### Calculated formation energy, density and mean nearest-neighbour distance for crystals that contain germanium

The table below lists the formation energy, density and mean nearest-neighbour distance of 10 crystals that contain germanium, all calculated with r2SCAN in VASP.

| crystal | structure | formation energy (eV/atom) | density (g/cm³) | mean nearest-neighbour distance (Å) |
|---|---|---|---|---|
| Si5GeP8 | Pm | 0.0075 | 2.7 | 2.2328 |
| SiGe2P4 | P2_1/m | 0.1966 | 3.1 | 2.2777 |
| Ni6Ir2Si7Ge | Pm | -0.5121 | 8.2 | 2.3105 |
| Ni2Si3Ge | Pn-3m | -0.2579 | 5.6 | 2.3668 |
| SiGe | P3m1 | 0.0231 | 3.9 | 2.3933 |
| Os2Ge3 | P-4c2 | -0.0658 | 12.8 | 2.4288 |
| Si4Ge4Sn3Pb | Cm | 0.1326 | 5.2 | 2.4732 |
| SiGeSn2 | P2/c | 0.1921 | 5.0 | 2.5727 |
| Zr4GeP7 | Pm | -1.0326 | 5.3 | 2.6090 |
| LaPtGe | I4_1md | -1.2224 | 9.8 | 2.7455 |

Crystals with a higher formation energy mostly have a lower density, although this is a tendency rather than a strict rule. Compare Os2Ge3 with Zr4GeP7. Although Os2Ge3 has the higher formation energy of the two (-0.0658 eV/atom against -1.0326 eV/atom), its density of 12.8 g/cm³ is higher than the 5.3 g/cm³ of Zr4GeP7.

One more exception: the formation energy is higher for SiGeSn2 (0.1921 eV/atom) than for Si5GeP8 (0.0075 eV/atom), but the density of SiGeSn2, 5.0 g/cm³, is higher than the 2.7 g/cm³ found for Si5GeP8. The density is highest for Os2Ge3, at 12.8 g/cm³, and lowest for Si5GeP8, at 2.7 g/cm³. Averaged over the 7 crystals that contain silicon, the density is 4.8 g/cm³. For the remaining crystals the average is 9.3 g/cm³.